**Calculated formation energy and volume per atom for crystals that contain boron**

This brief covers 13 crystals that contain boron. The formation energy and volume per atom in the table come from my MACE-MPA-0 calculations in MACE 0.3.16.

| crystal | structure | formation energy (eV/atom) | volume per atom (Å³) |
|---|---|---|---|
| Al3BSb4 | P-43m | 0.052 | 27.038 |
| Al2NiB6 | R-3m | 0.034 | 8.226 |
| B4As3P | P-43m | -0.120 | 13.292 |
| ZnIr2B2 | I4/mmm | -0.318 | 11.292 |
| Al3B3Sb2PN3 | P31m | -0.408 | 13.812 |
| NaBSe2 | Amm2 | -0.459 | 25.422 |
| Y2Fe3CoB4 | C222 | -0.483 | 12.276 |
| AlInB4N6 | Cm | -0.603 | 8.063 |
| AlBN2 | R3m | -0.981 | 8.307 |
| BSbO4 | P6_422 | -1.650 | 14.869 |
| Hf8B3NO4 | R-3m | -1.820 | 12.699 |
| Na4B2O5 | C2/c | -2.213 | 11.925 |
| LaAl2BO6 | R32 | -2.731 | 10.323 |

For volume per atom, the range runs from 8.063 Å³ for AlInB4N6 up to 27.038 Å³ for Al3BSb4. In this table, the formation energy and the volume per atom show no clear relation. The 3 crystals that contain antimony have a mean volume per atom of 18.573 Å³. The others average 12.183 Å³.